Surface energy and net spin moment per atom of films with (11-20) faces: calculated values

The surface energy and net spin moment per atom of 8 films with (11-20) faces are given below. These values come from calculations with PBEsol in GPAW.

| crystal | crystal structure | film | surface energy (J/m²) | net moment per atom (μB) |
|---|---|---|---|---|
| MnZnTe2(11-20) | R3m | 6.5 Å | 0.380 | 1.25 |
| CoAg(11-20) | WC type | 9.3 Å | 1.238 | 0.87 |
| MnZnSe2(11-20) | P3m1 | 6.1 Å | 0.423 | 1.25 |
| NiCu(11-20) | R-3m | 6.2 Å | 2.356 | 0.20 |
| NiPt(11-20) | WC type | 9.4 Å | 2.239 | 0.54 |
| CoNi(11-20) | WC type | 7.3 Å | 2.937 | 1.21 |
| MnHgTe2(11-20) | R3m | 9.1 Å | 0.272 | 1.24 |
| MnPdTe2(11-20) | P-3m1 | 8.3 Å | 0.539 | 0.86 |

Next we compare the surface energy with the net spin moment per atom. Crystals with a higher surface energy mostly have a smaller net spin moment per atom. An exception to the trend: CoNi(11-20) has a higher surface energy than NiPt(11-20) (2.937 J/m² against 2.239 J/m²), but a larger net spin moment per atom (1.21 μB against 0.54 μB). Split the table into two groups. The 4 crystals that contain manganese have a mean net spin moment per atom of 1.15 μB. The others have a mean of 0.70 μB.